We run LDA calculations in CP2K on 15 crystals of space group R3 and collect their Poisson's ratio, formation energy and Young's modulus in the table below.

| crystal | Poisson's ratio | formation energy (eV/atom) | Young's modulus (GPa) |
|---|---|---|---|
| YBiI6 | 0.2532 | −1.34 | 19.1 |
| Cd2BiSbO6 | 0.3568 | −1.30 | 106.5 |
| TiCd2SnO6 | 0.3601 | −2.05 | 136.3 |
| Al2GaInS6 | 0.3019 | −0.96 | 116.6 |
| ScGaIn2O6 | 0.3314 | −2.38 | 197.2 |
| SbAsI6 | 0.2575 | −0.67 | 22.4 |
| CdBiO3 | 0.3586 | −1.09 | 99.2 |
| AlGaIn2S6 | 0.3405 | −0.82 | 90.0 |
| Mg2TiSiO6 | 0.2657 | −3.10 | 271.6 |
| Al3BiO6 | 0.2740 | −2.70 | 258.4 |
| LaAsI6 | 0.2967 | −1.24 | 15.8 |
| Al3GaO6 | 0.2534 | −3.07 | 360.9 |
| Si3Ge3N8 | 0.2636 | −0.91 | 333.8 |
| LaYI6 | 0.2794 | −1.87 | 15.1 |
| AlGa2InS6 | 0.3414 | −0.82 | 92.0 |

Sorting by Poisson's ratio doesn't sort the crystals by formation energy in any clear way. TiCd2SnO6 has the highest Poisson's ratio in the table, 0.3601, and YBiI6 has the lowest, 0.2532. If we split the table, the 3 crystals that contain cadmium average 0.3585 in Poisson's ratio, while the rest average 0.2882. Compare YBiI6 and Al3GaO6. Their Poisson's ratio is nearly equal (0.2532 and 0.2534), while their formation energy is clearly apart (−1.34 eV/atom and −3.07 eV/atom).